# A comparison of net spin moment per atom and band gap on the k-point mesh across crystals that contain manganese

Using r2SCAN in VASP, I worked out the net spin moment per atom and band gap on the k-point mesh for 14 crystals that contain manganese, and these calculated values make up the table below. The geometries come from an earlier relaxation with PBE+U. Zero stands for any gap under 0.1 eV. The column for mean atomic mass follows from the formula alone and did not need any calculation.

```
crystal      structure  net moment per atom (μB)  gap on the k-point mesh (eV)  mean atomic mass (u)
Mn2SeO6       P4_2/mnm                     0.889                          0.11                 31.65
Ca5Mn4CO13          Pm                     0.696                          0.69                 27.83
KNbMn3O9        Pmn2_1                     0.643                          0.00                 31.49
Cs2Mn2In2O7      P-31m                     0.615                          0.00                 55.18
LiMnRhF6        P4_2nm                     0.556                          1.68                 30.98
Mn3SnP4O16          Pm                     0.542                          0.00                 27.64
LiYMnO4           Pnma                     0.429                          0.78                 30.68
MnCd2O4       I4_1/acd                     0.429                          0.76                 49.11
Sr6MnRu2O12       C2/m                     0.429                          0.00                 46.42
MnBi2O2F5          P-1                     0.400                          0.90                 59.99
KMnZn3F9         P-6c2                     0.357                          2.04                 32.94
Ba4Mn3F14        P-62m                     0.238                          3.42                 46.67
MnB2O4            C2/c                     0.000                          3.52                 20.08
MnCuOF3           P2_1                     0.000                          0.90                 31.91
```

The data suggest that the band gap on the k-point mesh tends to decrease as the net spin moment per atom increases, even if not every crystal follows this. Ca5Mn4CO13 and Mn3SnP4O16 are a case where the tendency fails, since Ca5Mn4CO13 has the larger net spin moment per atom (0.696 μB compared with 0.542 μB) but a band gap on the k-point mesh that is larger (0.69 eV compared with 0.00 eV).